This section reports the mean nearest-neighbour distance and formation energy of 14 crystals that contain lead. The values were calculated with VASP, using LDA. No calculation is involved in the mean atomic mass, which is determined by the formula.

| crystal | structure | mean nearest-neighbour distance (Å) | formation energy (eV/atom) | mean atomic mass (u) |
|---|---|---|---|---|
| ZnPbTe2 | P6_3mc | 2.7153 | -0.17 | 131.9 |
| SnPb3Te2Se2 | I4/mmm | 3.0747 | -0.39 | 144.2 |
| Mg3Ag4Pt4Pb | Pmm2 | 2.7347 | -0.24 | 124.3 |
| Si5Ge2PbC4 | R3 | 2.0144 | 0.37 | 45.1 |
| Si4PbC5 | R3m | 1.8953 | 0.25 | 38.0 |
| Pd4Ge2SnPb | Pm | 2.5546 | -0.46 | 112.1 |
| Ti3Pb | P6_3/mmc | 2.8434 | -0.15 | 87.7 |
| Sr2TiPbO6 | Fm-3m | 2.1268 | -2.77 | 52.6 |
| Sn4Pb4Te3SeS4 | I4/mmm | 2.9840 | -0.40 | 118.4 |
| Si14SnPb | P-42m | 2.3872 | 0.12 | 44.9 |
| SnPb2TeSe2 | I4/mmm | 3.0054 | -0.43 | 136.4 |
| HfPbH6 | C2/m | 2.0280 | -0.07 | 49.0 |
| Pb3TeS2 | I4/mmm | 2.9223 | -0.47 | 135.6 |
| SnPbSb2 | P-6m2 | 2.9720 | 0.12 | 142.4 |

Of the crystals listed, SnPb3Te2Se2 has the largest mean nearest-neighbour distance, 3.0747 Å, and Si4PbC5 has the smallest mean nearest-neighbour distance, 1.8953 Å. When the crystals are compared in pairs, the one with the larger mean nearest-neighbour distance usually also has the higher mean atomic mass. This does not hold for Ti3Pb compared with ZnPbTe2. With a larger mean nearest-neighbour distance, 2.8434 Å versus 2.7153 Å, Ti3Pb nonetheless has a lower mean atomic mass, 87.7 u versus 131.9 u.